**Calculated outward shift of the neighbours and maximum shift of a host atom of indium vacancies in crystals that contain nitrogen**

The outward shift of the neighbours and maximum shift of a host atom of 12 indium vacancies in crystals that contain nitrogen are listed in the table below. All values were calculated with PBE in the unnamed code.

```
crystal,crystal structure,defect,mean outward shift of neighbours (Å),max. shift of a host atom (Å)
ZrTiInN,P-6m2,"In vacancy (next to 6 In and 6 Ti), cell of 31 atoms",-0.003,0.049
Al2Ga3In3N8,Cm,"In vacancy (site 3 of 3), cell of 31 atoms",0.106,0.147
AlGaInN3,Cm,"In vacancy (site 1 of 2), cell of 23 atoms",0.102,0.159
YSc2In3N6,Cm,"In vacancy (site 2 of 3), cell of 23 atoms",0.121,0.162
Sc3InN4,Pmm2,"In vacancy, cell of 31 atoms",0.117,0.199
GaInN2,R3m,"In vacancy, cell of 27 atoms",0.078,0.217
AlGaIn4N6,Cm,"In vacancy (site 1 of 4), cell of 35 atoms",0.200,0.268
InN,wurtzite,"In vacancy, cell of 35 atoms",0.248,0.311
InAlN2,I-42d,"In vacancy, cell of 31 atoms",0.329,0.334
Ga2In2AsPN2,Pm,"In vacancy (site 1 of 4), cell of 23 atoms",0.382,0.392
GaInAsN,R3m,"In vacancy, cell of 27 atoms",0.398,0.404
AlIn3P3N,Amm2,"In vacancy (next to 2 N and 2 P), cell of 31 atoms",0.223,0.589
```

Values of the maximum shift of a host atom range from 0.049 Å for the In vacancy in ZrTiInN to 0.589 Å for the In vacancy in AlIn3P3N. A broad positive relation between outward shift of the neighbours and maximum shift of a host atom is seen: the crystals with a larger outward shift of the neighbours mostly show a larger maximum shift of a host atom. Counter to the trend, the In vacancy in Al2Ga3In3N8 shows a maximum shift of a host atom of 0.147 Å, which is smaller than the 0.217 Å found for the In vacancy in GaInN2, even though the In vacancy in Al2Ga3In3N8 has the larger outward shift of the neighbours (0.106 Å against 0.078 Å).